This table covers 6 crystals of space group Cmmm that contain nitrogen. It shows density, lattice parameter a and lattice parameter b. Each value is a WC result from SIESTA.

```
crystal	density (g/cm³)	a (Å)	b (Å)
HfNb7N8	9.049	6.243	17.743
TiNb5N6	7.888	4.364	13.123
ZrNb7N8	8.181	6.252	17.732
TiNb7N8	7.993	6.201	17.568
ZrNb5N6	8.156	4.415	13.296
HfNb5N6	9.314	4.404	13.297
```

The largest lattice parameter b belongs to HfNb7N8 (17.743 Å). The smallest lattice parameter b belongs to TiNb5N6 (13.123 Å). Look at lattice parameter b and lattice parameter a side by side. A larger lattice parameter b usually comes with a larger lattice parameter a.

HfNb7N8 goes against this. Its lattice parameter b is larger than that of ZrNb7N8, 17.743 Å against 17.732 Å. Yet its lattice parameter a is smaller: 6.243 Å against 6.252 Å. In the series TiNb7N8 17.568 Å, ZrNb7N8 17.732 Å, HfNb7N8 17.743 Å, only one element is replaced, down the same group. The lattice parameter b grows step by step.